Calculations with PBEsol in the unnamed plane-wave code provided the density and mean nearest-neighbour distance of 18 crystals of space group C222, which are listed in the table below.

| crystal | density (g/cm³) | mean nearest-neighbour distance (Å) |
|---|---|---|
| V2Zn5Pt | 9.42 | 2.616 |
| ZrTiSi3Ge | 5.30 | 2.610 |
| CuPdSn8 | 7.94 | 2.763 |
| AlGa3In2As6 | 5.19 | 2.488 |
| HfTiTa2O8 | 7.68 | 2.007 |
| Zr2TiO6 | 2.60 | 1.871 |
| CuAgSn8 | 7.71 | 2.769 |
| ZrTi2VSi6Ge2 | 5.27 | 2.559 |
| Na4Au3PdPb4 | 9.58 | 2.916 |
| AuSn2Sb2 | 8.86 | 2.900 |
| Na4AuPd3Pb4 | 8.89 | 2.879 |
| AlGa2In3As6 | 5.25 | 2.510 |
| HfTa2Si6 | 8.88 | 2.585 |
| AuPdSn8 | 8.61 | 2.794 |
| Al8Cu2AgAu | 5.63 | 2.571 |
| LaScTa2O8 | 6.31 | 2.010 |
| ZrTaW2Si8 | 8.37 | 2.529 |
| HfNb2Si6 | 6.64 | 2.589 |

The density ranges from 2.60 g/cm³ for Zr2TiO6 to 9.58 g/cm³ for Na4Au3PdPb4. A crystal with a higher density usually also has a larger mean nearest-neighbour distance, with some exceptions. The trend does not hold for HfTiTa2O8 and ZrTi2VSi6Ge2. Although the density of HfTiTa2O8 is higher, at 7.68 g/cm³ compared with 5.27 g/cm³, its mean nearest-neighbour distance is smaller: 2.007 Å against 2.559 Å. Another counterexample is given by HfTa2Si6 and CuAgSn8. With 8.88 g/cm³, the density of HfTa2Si6 is higher than the 7.71 g/cm³ of CuAgSn8, whereas the mean nearest-neighbour distance of HfTa2Si6, 2.585 Å, is smaller than that of CuAgSn8, 2.769 Å. HfTiTa2O8 and CuAgSn8 have nearly the same density, 7.68 g/cm³ and 7.71 g/cm³, but clearly different values of mean nearest-neighbour distance, 2.007 Å and 2.769 Å.